We calculated the density, elastic constant C44 and elastic constant C33 of 9 crystals that contain copper with PBEsol, using the unnamed code, and collect the values below.

| crystal | density (g/cm³) | C44 (GPa) | C33 (GPa) |
|---|---|---|---|
| In2CuSbSe2 (I-4m2) | 5.79 | 25.94 | 64.74 |
| CuAgI2 (P3m1) | 5.97 | 8.49 | 71.03 |
| Al2CuAsTe2 (I-4m2) | 4.87 | 37.55 | 87.50 |
| In3Cu2 (P-3m1) | 8.27 | 9.36 | 103.18 |
| CuGePS (R3m) | 4.49 | 39.94 | 178.16 |
| Al3NiCuPt (P4mm) | 8.49 | 103.97 | 198.95 |
| NbAlCuRh (P4mm) | 8.51 | 130.85 | 257.04 |
| AlCuRu2 (I-4m2) | 9.35 | 114.76 | 282.81 |
| CuMo (R-3m) | 9.72 | 72.83 | 374.32 |

The density is highest for CuMo at 9.72 g/cm³ and lowest for CuGePS at 4.49 g/cm³. The density and the elastic constant C33 tend to move together. Where the density is higher, the elastic constant C33 is mostly higher too. An exception appears between CuAgI2 (density 5.97 g/cm³, elastic constant C33 71.03 GPa) and CuGePS (density 4.49 g/cm³, elastic constant C33 178.16 GPa). The density is higher for CuAgI2, but its elastic constant C33 is lower.